Density and elastic constant C12 of crystals that contain aluminium

Given below are density and elastic constant C12 of 8 crystals that contain aluminium, as calculated with PBE+D3(BJ) using CP2K.

| crystal | density (g/cm³) | C12 (GPa) |
|---|---|---|
| InAlSb2 (P3m1) | 4.972 | 33.45 |
| AlInSbAs (P3m1) | 4.853 | 38.72 |
| AlAs (Pa-3) | 4.052 | 43.48 |
| AlInS3 (P6_3/mmc) | 3.849 | 82.32 |
| AlAs (wurtzite) | 3.717 | 49.87 |
| AlN (wurtzite) | 3.278 | 130.78 |
| Al2PN (P-4m2) | 2.797 | 65.61 |
| AlP (wurtzite) | 2.382 | 59.99 |

Where the elastic constant C12 is higher, the density is usually lower. Against this trend, the density of AlInS3 (3.849 g/cm³) is higher than that of AlP (2.382 g/cm³), even though the elastic constant C12 of AlInS3 (82.32 GPa) is higher than that of AlP (59.99 GPa). Averaged over the 3 crystals that contain arsenic, the elastic constant C12 is 44.02 GPa. Over the remaining crystals it is 74.43 GPa.